### Films that contain gallium, calculated electron affinity and band gap

The table lists 10 films that contain gallium with their electron affinity and band gap, calculated with RPBE in VASP 6.6.1. Geometries: relaxed earlier with PBEsol.

```
crystal,crystal structure,film,electron affinity (eV),band gap (eV)
ScAlGaN3(010),Imm2,8.7 Å,2.3,1.980
GaInSb2(11-20),P3m1,4.5 Å,3.6,1.333
AlGaBi2(11-20),P3m1,8.9 Å,3.6,0.656
Ga3Sb2As(100),Imm2,8.4 Å,3.8,0.786
Ga2SbAs(11-20),R3m,8.3 Å,3.8,0.825
Al3Ga2Sb5(100),C2,19.4 Å,3.9,0.559
GaBAs2(11-20),R3m,3.7 Å,4.0,1.414
GaAs(110),zinc blende,10.1 Å,4.0,0.806
NbGaO4(100),C2/m,11.9 Å,4.2,3.299
GaInTe2(11-20),R-3m,4.2 Å,4.5,0.514
```

The band gap does not follow the electron affinity in any clear way here. Averaged over the 3 crystals that contain aluminium, the electron affinity is 3.3 eV. Over the remaining crystals it is 4.0 eV.